## Mean nearest-neighbour distance and electron affinity of films with (100) faces

Here we look at 10 films with (100) faces. For each one, the mean nearest-neighbour distance and electron affinity were calculated with PBE, using VASP.

```
crystal         crystal structure   film  mean nearest-neighbour distance (Å)  electron affinity (eV)
MgSiN2(100)                Pna2_1  8.0 Å                                1.772                   2.670
LiBeP(100)                 P4/nmm  7.2 Å                                2.258                   2.761
Y2Si3N4O3(100)            P-42_1m  7.6 Å                                1.738                   2.946
KLi2PS4(100)                I-42m  9.8 Å                                2.307                   3.213
Zn5TeSeS3(100)               Imm2  6.0 Å                                2.362                   3.775
ScInO3(100)                  C2/m  5.8 Å                                2.069                   4.229
SrCu2O3(100)                 Cmmm  8.0 Å                                2.000                   4.245
SiO2(100)                P4_2/mnm  4.2 Å                                1.704                   4.282
NbVO5(100)                 Pmn2_1  3.7 Å                                1.746                   4.628
Cd3Br4F2(100)              I4/mmm  4.1 Å                                2.419                   4.969
```

Of the crystals in the table, Cd3Br4F2(100) has the largest mean nearest-neighbour distance, at 2.419 Å, and SiO2(100) has the smallest, at 1.704 Å. Sorting the table by electron affinity does not put the mean nearest-neighbour distance into any recognisable order.